Here are 7 crystals of space group C222 that contain silicon together with their lattice parameter c, lattice parameter b and density. These values are calculated, not measured: the method is PET-OMat-S+D3(BJ), and the program is UPET.

```
crystal,c (Å),b (Å),density (g/cm³)
W2MoSi6,6.5551,7.909,8.87
WMo2Si6,6.5279,7.910,7.66
ZrSi2O6,6.0325,9.940,2.61
HfSi2O6,6.0069,9.860,3.59
Si2SnO6,5.8906,9.492,3.08
TiSi2O6,5.8441,9.447,2.34
Si2GeO6,5.6898,9.032,2.82
```

As a rule, lattice parameter c and density move together in this table. A larger lattice parameter c tends to come with a higher density, though not in every case. Compare ZrSi2O6 and Si2SnO6. ZrSi2O6 has the larger lattice parameter c, 6.0325 Å against 5.8906 Å. But its density, 2.61 g/cm³, is lower than the 3.08 g/cm³ of Si2SnO6. Now follow one element down its group in the periodic table: TiSi2O6 5.8441 Å, ZrSi2O6 6.0325 Å, HfSi2O6 6.0069 Å. The lattice parameter c does not change in one direction all the way.